For 12 crystals that contain gallium we calculated the band gaps with PBE+D2 in Quantum ESPRESSO, and the results are in the table below. The structures used here come from an earlier relaxation with PBE. The mean atomic mass in the table comes straight from the formula, not from the calculations.

```
crystal,mean atomic mass (u),band gap (eV)
Al2Ga (I4/mmm),41,0.00
AlGaIn2P4 (R3m),56,0.81
AlGaFe2F10 (C2/m),28,0.57
Ga3InAs3N (Pmm2),70,0.00
Ga2O3 (R-3c),37,2.38
GaCuAsCl (I2_12_12_1),61,0.20
Ga2SbAs (R3m),84,0.00
Al2GaInO6 (R3),33,2.90
AlGa3In4N8 (P-4),50,0.52
Sc3GaN4 (P6_3mc),33,0.99
Al2Ga3Sb2As3 (I-4m2),73,0.18
Al3Ga3In2As6N2 (C2),62,0.00
```

On the whole, the mean atomic mass and the band gap move in opposite directions: a higher mean atomic mass tends to come with a smaller band gap. The trend breaks for Ga2O3 and AlGaFe2F10. Ga2O3 has a mean atomic mass of 37 u and AlGaFe2F10 one of 28 u, yet the band gap is 2.38 eV for Ga2O3 and 0.57 eV for AlGaFe2F10, so larger for Ga2O3. GaCuAsCl and Al2Ga also go against the trend: the mean atomic mass of GaCuAsCl is higher (61 u against 41 u), yet its band gap is larger (0.20 eV against 0.00 eV).